This table covers 18 crystals of space group R-3m. Their elastic constant C11, elastic constant C12, minimum optical phonon frequency and formation energy come from SevenNet-l3i5 calculations run in SevenNet 0.13.0.

```
crystal     C11 (GPa)  C12 (GPa)  min. optical phonon at Γ (cm⁻¹)  formation energy (eV/atom)
KN3                31         16                              112                     −0.2227
BaHgS2             25         19                               50                     −1.1268
LiAu3O2            80         57                             −106                     −0.4713
Mg2InN            153         57                               48                     −0.4368
TiNbGe2           182         79                              146                     −0.3449
In2CO             185         88                             −101                      0.0167
BePbS2             43         95                             −288                     −0.3530
TiCu              127        103                              109                      0.1547
ZnCd4O5           176        116                               52                     −1.0509
In2Cu3Rh3         191        131                               48                     −0.0769
Ta5Al2C3          290        138                               40                     −0.5946
Cu3Pd3Sn2         148        139                               33                     −0.2379
ZrGe5N8           380        140                               46                     −0.1346
NiRuSi4           161        145                               65                     −0.3979
VCoSi4            170        151                              191                     −0.3803
Zr3Hf2O10         362        155                               62                     −3.3524
Mn2Co4HgGe        288        172                               63                      0.0089
VMnN2             434        258                             −103                     −0.6930
```

In most pairs, the crystal with the higher elastic constant C12 also has the higher elastic constant C11. Cu3Pd3Sn2 and In2CO run against this tendency: Cu3Pd3Sn2 has the higher elastic constant C12 (139 GPa against 88 GPa), yet its elastic constant C11 is lower, 148 GPa against 185 GPa. With almost equal elastic constants C12 of 139 GPa and 140 GPa, the crystals Cu3Pd3Sn2 and ZrGe5N8 still differ in elastic constant C11, at 148 GPa and 380 GPa.

Any negative phonon frequency listed here is an imaginary frequency, so the structure is not stable in this form.